**A look at density, maximum zone-centre phonon frequency without LO shift, volume per atom and density of states near the Fermi level in crystals of two elements**

For 8 crystals of two elements, the density, maximum zone-centre phonon frequency without LO shift, volume per atom and density of states near the Fermi level listed here come from calculations with AM05, carried out in VASP.

```
crystal             density (g/cm³)  max. phonon at Γ, no LO shift (cm⁻¹)  volume per atom (Å³)  DOS within 0.2 eV of the Fermi level (states/eV per atom)
HfTa (P4/mmm)                  15.3                                  99.3                 19.46                                                        1.3
In2Ir (P4/mmm)                 11.7                                 202.6                 19.95                                                        0.3
MgAg (CsCl type)                6.2                                 210.8                 17.79                                                        0.3
YSb (rock salt)                 6.1                                 168.8                 28.66                                                        0.1
InGe (zinc blende)              5.4                                 165.7                 28.95                                                        0.7
YP (rock salt)                  4.5                                 255.2                 21.99                                                        0.1
YMg (CsCl type)                 3.5                                 231.5                 26.78                                                        1.3
TiSi2 (fluorite)                3.4                                 314.8                 16.80                                                        1.1
```

Of all the crystals listed, HfTa has the highest density, namely 15.3 g/cm³, and TiSi2 the lowest, namely 3.4 g/cm³. There is a general trend linking the two properties. Crystals whose density is higher mostly have a maximum zone-centre phonon frequency without LO shift that is lower.

The trend does not always hold. In2Ir has a higher density than InGe (11.7 g/cm³ against 5.4 g/cm³), yet its maximum zone-centre phonon frequency without LO shift is higher: 202.6 cm⁻¹ compared with 165.7 cm⁻¹. Averaged over the 3 crystals that contain yttrium, the density comes to 4.7 g/cm³. The remaining crystals average 8.4 g/cm³.